### Screening of crystals that contain oxygen: formation energy and effective electron mass

This table reports calculated formation energy and effective electron mass for 11 crystals that contain oxygen. All values come from PBE calculations performed in the unnamed plane-wave code. Whether all of these crystals can actually be made is not shown by calculations of this kind, and some of them exist only on paper.

```
crystal              formation energy (eV/atom)  electron mass (mₑ)
SrGeO3 (R32)                             -1.941                 0.3
AlInO3 (I4/mcm)                          -2.066                 0.2
Li2GaInO4 (P-6m2)                        -1.656                 0.3
LiInO2 (P6_3/mmc)                        -1.618                 0.3
LuYAl2O6 (P4/mmm)                        -3.105                 0.5
Al2CuAuO4 (P-6m2)                        -1.951                 0.7
Ba4Zr5PbO15 (Cmmm)                       -3.112                 0.6
BaSr3Zr4O12 (Im-3m)                      -3.251                 0.5
BaSr2Zr2SnO9 (Cmmm)                      -2.902                 0.5
Sr2ZrSnO6 (P4/mcc)                       -2.743                 0.4
La2ScAlO6 (P-6m2)                        -3.251                 1.0
```

For most pairs of crystals in the table, the one with the higher formation energy has the smaller effective electron mass. Al2CuAuO4 and LuYAl2O6 go against this tendency. Al2CuAuO4 has the higher formation energy of the two (-1.951 eV/atom against -3.105 eV/atom). Yet its effective electron mass is larger: 0.7 mₑ against 0.5 mₑ. Averaged over the 3 crystals that contain indium, the effective electron mass is 0.3 mₑ. The remaining crystals average 0.6 mₑ.